Calculated mean nearest-neighbour distance, density and band gap of crystals that contain lead

optB88-vdW calculations performed in SIESTA provide the mean nearest-neighbour distance, density and band gap of the 9 crystals that contain lead collected here.

| crystal | mean nearest-neighbour distance (Å) | density (g/cm³) | band gap (eV) |
|---|---|---|---|
| IrPb (P6/mmm) | 2.865 | 14.7 | 0.000 |
| PtPb (P6/mmm) | 2.943 | 13.6 | 0.000 |
| SrYPb6 (Fm-3m) | 3.519 | 9.6 | 0.000 |
| PbTiO3 (cubic perovskite) | 2.144 | 8.1 | 1.690 |
| Ba2HfPbO6 (Fm-3m) | 2.276 | 8.1 | 1.702 |
| PbBi2Te4 (I-4m2) | 3.177 | 7.2 | 0.000 |
| Ba2ZrPbO6 (I4/m) | 2.257 | 7.0 | 1.510 |
| RbPbI2Br (Pmmm) | 3.299 | 4.7 | 2.144 |
| SiPbCl6 (P312) | 2.358 | 3.2 | 2.959 |

No crystal in the table exceeds the density of IrPb (14.7 g/cm³), and none falls below that of SiPbCl6 (3.2 g/cm³). Band gap and density are negatively correlated in this set: crystals whose band gap is larger mostly have a lower density. The trend does not hold for Ba2HfPbO6 and Ba2ZrPbO6. Although the band gap of Ba2HfPbO6, 1.702 eV, is larger than that of Ba2ZrPbO6, 1.510 eV, the density of Ba2HfPbO6 (8.1 g/cm³) is higher than that of Ba2ZrPbO6 (7.0 g/cm³).